Using PBE+U in VASP, the formation energy, maximum atomic spin moment and volume per atom were calculated for 10 crystals that contain vanadium, and the results are tabulated below.

```
crystal	structure	formation energy (eV/atom)	max. spin moment of an atom (μB)	volume per atom (Å³)
Gd3YV4O16	C222	-3.183	6.84	14.2
NaSrV2F11	I4/m	-3.165	1.04	11.8
Sr2VAlO5	Ima2	-3.137	1.85	13.6
ScVGe2O7	Cmme	-2.577	1.88	10.9
MgV7O12	P1	-2.451	1.91	10.8
RbNaVO3	Cmcm	-2.285	1.06	15.4
MgVSb2O6	R3	-2.180	1.02	13.3
V4FeCuO12	C2	-2.093	4.31	14.1
V2OsO6	P4_2/mnm	-2.084	1.45	10.7
V2MnTl2O8	P4bm	-1.893	2.79	17.7
```

The formation energy of V2MnTl2O8 is the highest in the table, at -1.893 eV/atom, and that of Gd3YV4O16 the lowest, at -3.183 eV/atom. Sorting by volume per atom does not bring the formation energy into any clear order. Compare Gd3YV4O16 and V4FeCuO12: close in volume per atom (14.2 Å³, 14.1 Å³), they are well apart in formation energy (-3.183 eV/atom, -2.093 eV/atom). Some of these crystals exist only on paper, and calculations like these do not show which of them can be made.